Overview of elastic constant C33, formation energy and bulk modulus for crystals of three elements

The table below gives the elastic constant C33, formation energy and bulk modulus of 8 crystals of three elements, all calculated with PET-OMAD-S in UPET 0.3.1.

```
crystal,structure,C33 (GPa),formation energy (eV/atom),bulk modulus (GPa)
KPbSb,P4/nmm,25.2,-0.2673,19.10
ZnSnP2,I-42d,103.1,-0.1847,70.07
Al3Ga2As5,R3m,130.3,-0.3821,65.76
Hf3CN2,P-3m1,424.9,-1.6885,251.74
Si3Ge2Sn,P3m1,131.7,0.0826,68.27
Pt2NCl,P-4m2,271.1,0.3141,139.42
VW3N4,P-6m2,625.5,-0.6156,351.24
Sc3V3N8,P-6,231.8,-1.1419,122.83
```

VW3N4 has the highest bulk modulus in the table, at 351.24 GPa, and KPbSb the lowest, at 19.10 GPa. Broadly, the higher the bulk modulus, the higher the elastic constant C33, though the rule is not strict. The trend breaks down for ZnSnP2 and Al3Ga2As5. Although ZnSnP2 has the higher bulk modulus of the two (70.07 GPa and 65.76 GPa), its elastic constant C33 is lower than that of Al3Ga2As5 (103.1 GPa and 130.3 GPa).